**Table of band gaps for crystals that contain indium**

For this report I calculated the band gaps of 10 crystals that contain indium with HSE06@PBE, using GPAW, and the results are collected in the table. Before these calculations, I had relaxed the crystal structures with PBE. Unlike the other columns, the mean atomic mass comes from the formula and not from the calculations.

\begin{tabular}{lrrr}
\hline
crystal & structure & mean atomic mass (u) & band gap (eV) \\
\hline
AlGaIn2Te2S2 & C2 & 80.7 & 0.92 \\
AlGaIn2As3P & Pmm2 & 72.8 & 0.91 \\
ZnIn4HgS8 & F-43m & 70.1 & 1.59 \\
LaInS3 & P3m1 & 70.0 & 2.22 \\
RbIn2MoF6 & Fm-3m & 52.5 & 1.49 \\
AlGa2In2N5 & Imm2 & 46.6 & 1.56 \\
Zn4AlInO7 & P6\_3/mmc & 39.6 & 2.93 \\
YAl2InN4 & Cm & 39.2 & 2.82 \\
Al4InP5 & R3m & 37.8 & 1.82 \\
Al5InP6 & P31m & 36.3 & 2.62 \\
\hline
\end{tabular}

The band gap ranges from 0.91 eV for AlGaIn2As3P to 2.93 eV for Zn4AlInO7. There is a rough trend in the table. The crystals with a larger band gap usually have a lower mean atomic mass.

I noticed at least one case that does not fit. With 1.59 eV, the band gap of ZnIn4HgS8 is larger than the 1.49 eV of RbIn2MoF6, but the mean atomic mass of ZnIn4HgS8 is higher, at 70.1 u against 52.5 u. If I only take the 3 crystals that contain gallium, the mean band gap is 1.13 eV. The other crystals give a mean of 2.21 eV.